# Crystals of space group Cmc2_1 and their calculated band gap and effective electron mass

Each row is one of 6 crystals of space group Cmc2_1, and the columns give the band gap and effective electron mass. The numbers are calculated, using PBE as implemented in SIESTA 5.4.2. The crystal structures were relaxed beforehand with PBEsol, and these calculations start from those structures.

```
crystal    band gap (eV)  electron mass (mₑ)
In2BN3               1.1                 0.2
CsLaCdN2             0.8                 0.3
Si2P2S               1.3                 0.3
ScIn2N3              1.7                 0.4
Li2S3                1.5                 0.6
Hf2GeN2O3            2.0                 1.2
```

The effective electron mass and the band gap mostly go up together here. Where the effective electron mass is larger, the band gap is usually larger too. CsLaCdN2 and In2BN3 go against the trend. CsLaCdN2 has the larger effective electron mass of the two (0.3 mₑ versus 0.2 mₑ), but its band gap of 0.8 eV is smaller than the 1.1 eV we get for In2BN3. The band gap is largest for Hf2GeN2O3 (2.0 eV) and smallest for CsLaCdN2 (0.8 eV).